Crystals that contain titanium: maximum atomic spin moment and density of states near the Fermi level

The table collects optB86b-vdW results from VASP for the maximum atomic spin moment and density of states near the Fermi level of 6 crystals that contain titanium. The calculations start from structures relaxed with PBEsol. The mean atomic mass follows from the formula alone and is not a result of the calculations.

```
crystal           mean atomic mass (u)  max. spin moment of an atom (μB)  DOS within 0.2 eV of the Fermi level (states/eV per atom)
TiTlNi (P-62m)                   103.6                               0.3                                                       0.68
TiCrN2 (P4/mmm)                   32.0                               2.3                                                       0.38
Ti2CoCu (P4/mmm)                  54.6                               0.0                                                       1.34
Ti2CrN3 (Immm)                    31.6                               2.0                                                       0.36
TiCu (Pmma)                       55.7                               0.2                                                       1.06
Ti3CrN4 (C2/m)                    31.5                               1.5                                                       0.36
```

The maximum atomic spin moment mostly decreases as the density of states near the Fermi level increases: a higher density of states near the Fermi level usually comes with a smaller maximum atomic spin moment. The tendency does not hold for TiCrN2 and Ti3CrN4. With a density of states near the Fermi level of 0.38 states/eV per atom, TiCrN2 exceeds Ti3CrN4 (0.36 states/eV per atom) in this respect, but its maximum atomic spin moment of 2.3 μB is larger than that of Ti3CrN4, which is 1.5 μB.